Change in volume per atom, distance to the site's neighbours and density of states near the Fermi level for point defects in crystals that contain antimony

The table lists 9 point defects in crystals that contain antimony with their change in volume per atom, distance to the site's neighbours and density of states near the Fermi level, calculated with PBEsol in VASP.

<table>
<tr><th>crystal</th><th>crystal structure</th><th>defect</th><th>change in volume (%)</th><th>mean distance to neighbours (Å)</th><th>DOS within 0.4 eV of the Fermi level (states/eV per atom)</th></tr>
<tr><td>Ga3SbAsP</td><td>P3m1</td><td>Bi-doped, cell of 24 atoms</td><td>0.876</td><td>2.64</td><td>0.07</td></tr>
<tr><td>Ga2SbP</td><td>R3m</td><td>7.14% Cd</td><td>0.746</td><td>2.63</td><td>0.13</td></tr>
<tr><td>Ga4In2Sb5As</td><td>Pm</td><td>Pb-doped, cell of 24 atoms</td><td>1.602</td><td>2.88</td><td>0.14</td></tr>
<tr><td>InBSb2</td><td>P-4m2</td><td>25% Zn</td><td>−3.730</td><td>2.62</td><td>0.22</td></tr>
<tr><td>Cu3SbS4</td><td>I-42m</td><td>W-doped, cell of 32 atoms</td><td>−1.539</td><td>2.25</td><td>0.26</td></tr>
<tr><td>Ag3Sb</td><td>Pmm2</td><td>8.33% Mg</td><td>1.015</td><td>3.00</td><td>0.29</td></tr>
<tr><td>SrAl2InSb</td><td>P3m1</td><td>16.7% Sn</td><td>−0.035</td><td>2.73</td><td>0.32</td></tr>
<tr><td>NiCuSb2</td><td>P-3m1</td><td>11.1% Al</td><td>1.981</td><td>2.70</td><td>0.40</td></tr>
<tr><td>NiSb</td><td>NiAs type</td><td>6.25% Fe</td><td>−0.224</td><td>2.56</td><td>0.54</td></tr>
</table>

The density of states near the Fermi level is of no clear help in judging the change in volume per atom for these crystals. The highest density of states near the Fermi level in the table is found for NiSb with 6.25% Fe (0.54 states/eV per atom), the lowest for Bi-doped Ga3SbAsP (0.07 states/eV per atom).